The following table covers 10 crystals of space group F-43m that contain mercury and gives their formation energy, density, lattice parameter a and Fermi velocity as calculated with PBEsol in VASP.

```
crystal,formation energy (eV/atom),density (g/cm³),a (Å),mean Fermi velocity (×10⁵ m/s)
KNdMgHg,0.040,5.537,7.882,1.4
NaNdMgHg,-0.127,6.238,7.474,1.2
LiNdMgHg,-0.225,6.663,7.211,1.1
Li2HgBi,-0.278,7.969,7.067,5.2
KGaHg2,-0.009,8.519,7.354,8.7
MgAgHgSn,-0.049,8.879,6.964,10.3
Zn2InHg,0.176,9.277,6.836,16.1
ErYCdHg,-0.531,9.499,7.356,1.6
Ag2HgSi,0.288,10.340,6.585,7.5
Zn2HgPb,0.240,10.449,6.995,11.1
```

Crystals with a larger lattice parameter a mostly have a lower Fermi velocity. Zn2HgPb and Ag2HgSi go the other way. Zn2HgPb has the larger lattice parameter a, 6.995 Å against 6.585 Å, and still its Fermi velocity is higher, 11.1 ×10⁵ m/s against 7.5 ×10⁵ m/s. These calculations do not establish that every crystal here can be made. Some exist only on paper.